### Table of band gap and effective electron mass for crystals of three elements

Here are calculated band gap and effective electron mass for 6 crystals of three elements. The calculations were done with vdW-DF-cx in VASP 6.6.1. The crystal structures were relaxed with PBEsol before these calculations.

```json
[
  {"crystal": "TiGeO4 (Pnc2)", "band gap (eV)": 2.46, "electron mass (mₑ)": 1.406},
  {"crystal": "RbGaH4 (I-4m2)", "band gap (eV)": 3.87, "electron mass (mₑ)": 0.391},
  {"crystal": "Sr2SnO4 (I4/mmm)", "band gap (eV)": 2.94, "electron mass (mₑ)": 0.360},
  {"crystal": "GaAlN2 (R3m)", "band gap (eV)": 2.71, "electron mass (mₑ)": 0.228},
  {"crystal": "Zn5HgS6 (P3m1)", "band gap (eV)": 0.96, "electron mass (mₑ)": 0.152},
  {"crystal": "GaIn2N3 (Immm)", "band gap (eV)": 0.33, "electron mass (mₑ)": 0.089}
]
```

The largest band gap in the table belongs to RbGaH4 (3.87 eV), the smallest to GaIn2N3 (0.33 eV). Where the band gap is larger, the effective electron mass is usually larger too. Sr2SnO4 does not fit the trend. Compared with TiGeO4, its band gap is larger (2.94 eV against 2.46 eV), while its effective electron mass is smaller (0.360 mₑ against 1.406 mₑ).